For 12 crystals that contain tellurium, the shear modulus and mean nearest-neighbour distance were calculated with PET-MAD-S 1.6+D3(BJ) using UPET, and the results are collected in the table below.

```
crystal,structure,shear modulus (GPa),mean nearest-neighbour distance (Å)
Al4Cu4Te3SeS4,P1,30,2.356
Ga2CuAgTe3Se,Pc,18,2.505
ZnCd3Te2S2,Cmm2,17,2.512
In6TeSe2S3,Cm,15,2.603
Cd10TeSe8S,C222,14,2.623
CdCu4HgSn2Te8,Amm2,16,2.629
GaIn3TeSe3,P3m1,15,2.636
Cd8TeSe7,P3m1,14,2.653
Cd2TeSe,Pmn2_1,13,2.689
BiAs3Te5Se,Cm,14,2.734
Sb2TeSI2,Pmn2_1,10,2.800
Bi2TeSeS,C2/m,16,2.908
```

In terms of shear modulus, the extremes are Al4Cu4Te3SeS4 (30 GPa) and Sb2TeSI2 (10 GPa). Sorting the table by mean nearest-neighbour distance shows the shear modulus generally decreasing, with some exceptions. The tendency does not hold for Bi2TeSeS and Cd10TeSe8S. The mean nearest-neighbour distance is 2.908 Å for Bi2TeSeS and 2.623 Å for Cd10TeSe8S, while the shear modulus is 16 GPa and 14 GPa respectively, so the shear modulus of Bi2TeSeS is higher. The mean shear modulus is 21 GPa among the 3 crystals that contain copper and 14 GPa among the rest.